## Crystals that contain gallium: minimum direct gaps

VASP calculations with BLYP gave the minimum direct gaps of the 9 crystals that contain gallium tabulated below. All calculations use structures relaxed earlier with PBEsol. Mean atomic mass is derived from composition and is not a calculated result.

```
crystal              minimum direct gap (eV)  mean atomic mass (u)
TiZnGaIr (F-43m)                        0.52                  93.8
MgTiGaIr (F-43m)                        1.14                  83.5
K2GaTlBr6 (Fm-3m)                       1.94                  83.2
NaLiGa2Se4 (C222_1)                     1.94                  60.7
Lu4ScAl2GaO12 (R3)                      4.19                  53.0
Ga2O3 (R-3c)                            3.09                  37.5
LiGaS2 (Pna2_1)                         3.00                  35.2
GaAlN2 (P4/mmm)                         2.25                  31.2
Al2GaN3 (Imm2)                          3.43                  27.6
```

The minimum direct gap is largest for Lu4ScAl2GaO12 and smallest for TiZnGaIr, at 4.19 eV and 0.52 eV. Crystals with a larger minimum direct gap mostly have a lower mean atomic mass. Lu4ScAl2GaO12 is an exception: its minimum direct gap is larger than that of GaAlN2 (4.19 eV against 2.25 eV), yet its mean atomic mass is higher (53.0 u against 31.2 u). Crystals that contain aluminium (3 in the table) average 3.29 eV in minimum direct gap, the remaining ones 1.94 eV.